## Calculated Debye temperature, longitudinal speed of sound and Poisson's ratio for crystals that contain yttrium

For 9 crystals that contain yttrium, the Debye temperature, longitudinal speed of sound and Poisson's ratio were calculated with PET-OMAD-S, using UPET 0.3.1. The results are collected in the table that follows.

| crystal | structure | elastic Debye temperature (K) | longitudinal speed of sound (km/s) | Poisson's ratio |
|---|---|---|---|---|
| YSc2N3 | P-3m1 | 770 | 8.7 | 0.1898 |
| Y2Sc6AlInN10 | P1 | 710 | 8.2 | 0.2229 |
| YSc3In2N6 | Amm2 | 620 | 7.4 | 0.2381 |
| YCo3B2 | P6/mmm | 576 | 6.8 | 0.2754 |
| Y2GaN3 | Cm | 368 | 5.8 | 0.3628 |
| LaY3Al8 | P-4m2 | 414 | 5.7 | 0.2181 |
| YPd2Si2 | I4/mmm | 354 | 5.3 | 0.3263 |
| Y3ScPt4Sb4 | P-43m | 271 | 4.2 | 0.2891 |
| Y2GaSn2As | Amm2 | 225 | 3.9 | 0.3389 |

Crystals with a higher Poisson's ratio tend, on the whole, to have a lower Debye temperature. The trend fails for YSc3In2N6 against LaY3Al8: YSc3In2N6 leads in Poisson's ratio (0.2381 against 0.2181), but its Debye temperature is higher (620 K against 414 K). The comparison of Y2GaN3 with Y3ScPt4Sb4 yields a further exception. Here Y2GaN3 shows the higher Poisson's ratio, 0.3628 against 0.2891 for Y3ScPt4Sb4, and still its Debye temperature is higher, namely 368 K rather than 271 K. The 4 crystals that contain scandium have a mean Poisson's ratio of 0.2350, the others one of 0.3043. Of all the entries, Y2GaN3 shows the highest Poisson's ratio and YSc2N3 the lowest: 0.3628 against 0.1898.